# Volume per atom, elastic constant C11 and Debye temperature of crystals that contain copper, calculated values

The following table reports calculated volume per atom, elastic constant C11 and Debye temperature for 11 crystals that contain copper. The calculations were made with HSE06, and the unnamed code was used throughout.

<table>
<tr><th>crystal</th><th>volume per atom (Å³)</th><th>C11 (GPa)</th><th>elastic Debye temperature (K)</th></tr>
<tr><td>Y3Zn2Cu (P4/mmm)</td><td>22.524</td><td>97</td><td>287.55</td></tr>
<tr><td>TiAl5Cu (P4/mmm)</td><td>15.796</td><td>160</td><td>470.01</td></tr>
<tr><td>TaCu2 (P6/mmm)</td><td>13.719</td><td>314</td><td>364.82</td></tr>
<tr><td>La2CuAg (P4/mmm)</td><td>26.647</td><td>82</td><td>195.10</td></tr>
<tr><td>TiAlCu2 (P4/mmm)</td><td>13.829</td><td>218</td><td>494.44</td></tr>
<tr><td>Ga2CuPSe2 (I-4m2)</td><td>21.548</td><td>134</td><td>324.45</td></tr>
<tr><td>SrCuAuGe2 (I-4m2)</td><td>20.134</td><td>143</td><td>275.39</td></tr>
<tr><td>Ga2CuPS2 (I-4m2)</td><td>19.462</td><td>153</td><td>389.85</td></tr>
<tr><td>Ti3Co4Cu (R-3m)</td><td>12.072</td><td>342</td><td>427.82</td></tr>
<tr><td>Al3CuP2Se2 (P-4m2)</td><td>21.197</td><td>143</td><td>393.02</td></tr>
<tr><td>Al3CuP2Te2 (P-4m2)</td><td>23.801</td><td>128</td><td>340.19</td></tr>
</table>

Of the crystals in the table, La2CuAg has the largest volume per atom, at 26.647 Å³, and Ti3Co4Cu the smallest, at 12.072 Å³. A tendency is apparent: the elastic constant C11 is mostly lower in those crystals where the volume per atom is larger. Compare Al3CuP2Te2 and Y3Zn2Cu: the volume per atom is larger for Al3CuP2Te2 (23.801 Å³ against 22.524 Å³), whereas the elastic constant C11 of Al3CuP2Te2 is higher (128 GPa against 97 GPa). This does not follow the tendency.

These calculations leave open whether every crystal listed can be synthesised. Several of them exist only on paper.